Using WC in GPAW 26.7.0, band gaps were calculated for 10 crystals of space group R3, and the table gives the results. The crystal structures were relaxed beforehand with another method, PBE. The mean atomic mass is not a result of the calculations but follows directly from the formula.

| crystal | band gap (eV) | mean atomic mass (u) |
|---|---|---|
| ScAl2GaO6 | 4.110 | 26.46 |
| NaLiNb2O6 | 3.981 | 31.17 |
| KLiNb2O6 | 3.979 | 32.78 |
| RbLiNb2O6 | 3.957 | 37.42 |
| CsLiNb2O6 | 3.930 | 42.17 |
| LuAl2GaO6 | 3.586 | 39.47 |
| Ta2PbO6 | 2.962 | 73.90 |
| ScAlIn2O6 | 2.523 | 39.76 |
| Li2TaNbSe6 | 0.368 | 76.16 |
| Mn2NiSnO6 | 0.000 | 38.33 |

A tendency is clear: where the band gap is larger, the mean atomic mass is mostly lower. CsLiNb2O6 runs against this: its band gap is larger than that of Mn2NiSnO6 (3.930 eV against 0.000 eV), yet its mean atomic mass, 42.17 u, is higher than the 38.33 u of Mn2NiSnO6.